### Crystals of space group R-3m, with calculated maximum atomic spin moments

Calculations with r2SCAN in GPAW gave the maximum atomic spin moments shown here. The table contains 6 crystals of space group R-3m. A prior relaxation with rev-vdW-DF2 provided the structures for these calculations. No calculation was needed for the mean atomic mass. The formula determines it.

```
crystal  mean atomic mass (u)  max. spin moment of an atom (μB)
MnCl2                      42                             4.429
FeCl2                      42                             3.523
NiCl2                      43                             1.598
CoCl2                      43                             2.554
NiBr2                      73                             1.542
NiI2                      104                             1.424
```

MnCl2 has the largest maximum atomic spin moment, with 4.429 μB. NiI2 has the smallest, with 1.424 μB. In most cases, the crystal with the larger maximum atomic spin moment has the lower mean atomic mass. Some pairs break this pattern. In the series NiCl2 1.598 μB, NiBr2 1.542 μB, NiI2 1.424 μB, only one element changes, moving down its group. The maximum atomic spin moment decreases every time. The mean maximum atomic spin moment is 1.521 μB for the 3 crystals that contain nickel. It is 3.502 μB for the remaining crystals.